Longitudinal speed of sound, estimated Vickers hardness and minimum optical phonon frequency for a set of crystals that contain gallium

The table lists the longitudinal speed of sound, estimated Vickers hardness and minimum optical phonon frequency of 12 crystals that contain gallium, calculated with SevenNet-l3i5 in SevenNet 0.13.0.

| crystal | structure | longitudinal speed of sound (km/s) | estimated Vickers hardness (GPa) | min. optical phonon at Γ (cm⁻¹) |
|---|---|---|---|---|
| AlGa5AsN5 | Cm | 6.2 | 9.1 | 74.9 |
| GaIn5N6 | R3 | 5.6 | 8.4 | 89.2 |
| GaB3Sb2P2 | R3m | 5.8 | 8.1 | 68.7 |
| Ga5AsP4 | Cm | 5.3 | 5.6 | 76.1 |
| Ga5AsP4 | R3m | 5.3 | 5.6 | 48.5 |
| Ga3AsP2 | P3m1 | 5.1 | 5.4 | 63.6 |
| Ga7SbAs2P4 | Cm | 4.9 | 5.1 | 56.8 |
| Al2GaInSbP3 | P1 | 5.2 | 5.1 | 70.2 |
| Ga4Sb2AsP | R3m | 4.0 | 3.7 | 38.2 |
| Ga7As5N2 | R3m | 4.3 | 3.6 | 28.5 |
| GaIn3Sb2P2 | R3m | 3.6 | 2.8 | 27.1 |
| AlGaIn2Sb4 | R3m | 3.3 | 2.2 | 25.7 |

Across the table, the estimated Vickers hardness spans from 2.2 GPa for AlGaIn2Sb4 up to 9.1 GPa for AlGa5AsN5. A higher longitudinal speed of sound generally goes with a higher estimated Vickers hardness, although not in every case. A departure from this pattern appears for GaB3Sb2P2 and GaIn5N6. The longitudinal speed of sound is higher for GaB3Sb2P2 (5.8 km/s) than for GaIn5N6 (5.6 km/s), yet the estimated Vickers hardness is lower for GaB3Sb2P2 (8.1 GPa) than for GaIn5N6 (8.4 GPa). The mean estimated Vickers hardness is 7.0 GPa among the 3 crystals that contain nitrogen and 4.8 GPa among the others.